Ionisation energy, electron affinity and minimum direct gap of films that contain silicon

The following table holds calculated ionisation energy, electron affinity and minimum direct gap for 13 films that contain silicon. We run all calculations with LDA in Quantum ESPRESSO. We take the structures from an earlier relaxation with PBE.

| crystal | crystal structure | film | ionisation energy (eV) | electron affinity (eV) | minimum direct gap (eV) |
|---|---|---|---|---|---|
| SiO2(110) | I-4 | 18.8 Å | 8.38 | 4.72 | 3.688 |
| Si2CN4(100) | Aea2 | 13.8 Å | 6.86 | 3.21 | 3.670 |
| Sc2Si2O7(110) | C2/m | 5.1 Å | 7.23 | 3.76 | 3.509 |
| SiGeO4(010) | P2_1/c | 8.7 Å | 8.69 | 5.97 | 2.717 |
| Ga2SiGeO7(010) | Cm | 12.2 Å | 7.58 | 5.73 | 1.969 |
| SiC(110) | zinc blende | 15.5 Å, H-capped | 5.22 | 3.58 | 1.654 |
| Si4Ge(001) | C2/m | 8.3 Å, H-capped | 5.17 | 3.76 | 1.512 |
| Si4SO7(010) | – | 9 Å, S at the surface | 6.26 | 5.35 | 0.905 |
| ZrSiC2(11-20) | R3m | 9.9 Å | 3.91 | 3.19 | 0.859 |
| SiGe(0001) | R-3m | 19.4 Å, H-capped | 4.67 | 3.97 | 0.777 |
| Si4SeO7(010) | – | 9 Å, Se at the surface | 5.91 | 5.33 | 0.580 |
| CdSiN2(11-20) | R3m | 9.5 Å | 5.40 | 5.05 | 0.392 |
| Si2GeC(11-20) | P3m1 | 7.1 Å | 4.90 | 4.59 | 0.353 |

The table places SiO2(110) at one end of the minimum direct gap range, with 3.688 eV, and Si2GeC(11-20) at the other, with 0.353 eV. Most crystals that have a larger minimum direct gap also show a higher ionisation energy. Compare Si4Ge(001) with Si4SeO7(010): Si4Ge(001) has the larger minimum direct gap, 1.512 eV against 0.580 eV, while its ionisation energy of 5.17 eV is lower than the 5.91 eV of Si4SeO7(010). A further case is ZrSiC2(11-20), which has a larger minimum direct gap than CdSiN2(11-20) (0.859 eV and 0.392 eV) but an ionisation energy that is lower than the one for CdSiN2(11-20) (3.91 eV versus 5.40 eV).